Calculations with VASP 6.6.1 at the PBEsol level have now been completed for 20 crystals that contain phosphorus, and the table gives their minimum direct gap and effective electron mass.

| crystal | structure | minimum direct gap (eV) | electron mass (mₑ) |
|---|---|---|---|
| AlPO4 | P3_221 | 5.74 | 0.511 |
| AlPO4 | P6_422 | 5.51 | 0.540 |
| NaP3H2O9 | P-1 | 5.49 | 0.580 |
| BaSrP4O12 | P2/m | 5.26 | 0.532 |
| LiCdPO4 | Pnma | 3.32 | 0.446 |
| B6P | R-3m | 2.42 | 0.374 |
| ZnAgPO4 | I-4 | 2.26 | 0.433 |
| AlInP2 | I-42d | 1.57 | 0.335 |
| TaV2PO10 | P4 | 1.46 | 5.715 |
| Ga6PN5 | P31m | 1.32 | 0.151 |
| AlGa4InP6 | R3 | 1.24 | 0.148 |
| Al3InAs3P | Pm | 1.19 | 0.280 |
| MgSiP2 | I-42d | 1.15 | 0.345 |
| InB4Sb4P | I-4 | 1.07 | 0.349 |
| AlGa7As5P3 | Pm | 0.95 | 0.072 |
| Al2In3As2P3 | Cm | 0.89 | 0.080 |
| CaZn2AsP | P3m1 | 0.66 | 0.306 |
| Al4Sb2AsP | Pmm2 | 0.56 | 0.165 |
| Al2GaP2N | Cm | 0.38 | 0.358 |
| Ga3InB2P6 | P-4m2 | 0.34 | 0.266 |

The largest effective electron mass in the table belongs to TaV2PO10, at 5.715 mₑ, and the smallest to AlGa7As5P3, at 0.072 mₑ. With some exceptions, the crystals whose minimum direct gap is larger also show a larger effective electron mass. Against this trend, Ga6PN5 has a larger minimum direct gap than Al2GaP2N (1.32 eV and 0.38 eV), but its effective electron mass of 0.151 mₑ is smaller than the 0.358 mₑ of Al2GaP2N.